Mean nearest-neighbour distance and surface energy of films that contain niobium, calculated values

For 8 films that contain niobium, the mean nearest-neighbour distance and surface energy listed here were obtained from calculations with SevenNet-0, carried out in SevenNet.

| crystal | crystal structure | film | mean nearest-neighbour distance (Å) | surface energy (J/m²) |
|---|---|---|---|---|
| Nb2CN(11-20) | R-3m | 9.4 Å | 2.1436 | 2.0 |
| TaNbAsP(010) | Imm2 | 5.1 Å | 2.5423 | 1.9 |
| ScNbInC(10-10) | P6_3mc | 14.1 Å | 2.3780 | 1.7 |
| Nb2CO(11-20) | P-6m2 | 4.5 Å | 2.1510 | 1.6 |
| TaNb3N4(100) | Imm2 | 5.9 Å | 2.1050 | 1.6 |
| ZrTiNbN3(010) | Imm2 | 6.6 Å | 2.1393 | 1.1 |
| TiNbO4(010) | Cmmm | 10.1 Å | 1.9505 | 0.6 |
| NaNbO3(11-20) | R3c | 5.5 Å | 2.0052 | 0.6 |

Crystals with a higher surface energy tend, on the whole, to have a larger mean nearest-neighbour distance as well. The tendency does not hold for Nb2CN(11-20) and ScNbInC(10-10). With a surface energy of 2.0 J/m², Nb2CN(11-20) lies above ScNbInC(10-10) at 1.7 J/m², yet the mean nearest-neighbour distance of Nb2CN(11-20) is smaller, with 2.1436 Å against 2.3780 Å.